This table gathers electron affinity and ionisation energy for 9 films that contain copper. All of them came from LAK calculations run in VASP. The structures used here had first been relaxed with PBEsol.

```
crystal           crystal structure    film  electron affinity (eV)  ionisation energy (eV)
ScCuS2(11-20)                  P3m1   9.3 Å                   3.696                     5.1
AlGaCu2O4(001)                 Pnnm   5.8 Å                   3.460                     4.9
Rb2CuBr2Cl2(110)               Cmce   9.8 Å                   5.290                     6.1
LaCuSeO(100)                 P4/nmm   4.0 Å                   2.748                     4.0
CuAgO(100)                   P4_322  13.2 Å                   5.359                     5.5
Cu2O(111)                     Pn-3m   9.8 Å                   4.103                     4.9
KCu3S2(100)                    C2/m  13.2 Å                   2.899                     3.4
LiCuO2(100)                    C2/m  12.5 Å                   5.688                     6.4
Cu4SO(110)                    P-43m   9.6 Å                   5.004                     5.3
```

Crystals with a larger electron affinity mostly had a higher ionisation energy as well. Not every pair followed this tendency. CuAgO(100) had the larger electron affinity (5.359 eV against 5.290 eV for Rb2CuBr2Cl2(110)), yet its ionisation energy was lower: 5.5 eV against 6.1 eV. No crystal in the table exceeded the electron affinity of LiCuO2(100), which came to 5.688 eV, and none fell below the 2.748 eV of LaCuSeO(100).